Using Elk 10.4.9, PBEsol calculations were carried out for 10 crystals that contain hafnium. The table holds their calculated densities of states near the Fermi level. The crystal structures had been relaxed with r2SCAN before these calculations. Mean atomic masses were taken from the chemical formulas, not from the calculations.

| crystal | mean atomic mass (u) | DOS within 0.2 eV of the Fermi level (states/eV per atom) |
|---|---|---|
| HfTi3C2N2 (Pmmm) | 46.8 | 0.29 |
| HfNbB4 (P6/mmm) | 52.4 | 0.23 |
| HfMoN2 (P-6m2) | 75.6 | 0.29 |
| ZrHf4N5 (I4/mmm) | 87.5 | 0.31 |
| HfTiW2Si4 (Pmm2) | 88.3 | 0.46 |
| HfC (rock salt) | 95.3 | 0.14 |
| HfGa2Ag (P4/mmm) | 106.5 | 0.32 |
| Hf6CN3 (Pm) | 112.5 | 0.49 |
| Hf3Si2 (P4/mbm) | 118.3 | 0.69 |
| Hf2S (P6_3/mmc) | 129.7 | 0.46 |

- Hf3Si2 had the highest density of states near the Fermi level, at 0.69 states/eV per atom, and HfC the lowest, at 0.14 states/eV per atom.
- The mean atomic mass mostly rose with the density of states near the Fermi level across the table.
- An exception appeared between HfTi3C2N2 and HfC. The density of states near the Fermi level was 0.29 states/eV per atom for HfTi3C2N2 and 0.14 states/eV per atom for HfC, but the mean atomic mass was 46.8 u and 95.3 u, so the mean atomic mass of HfTi3C2N2 was lower.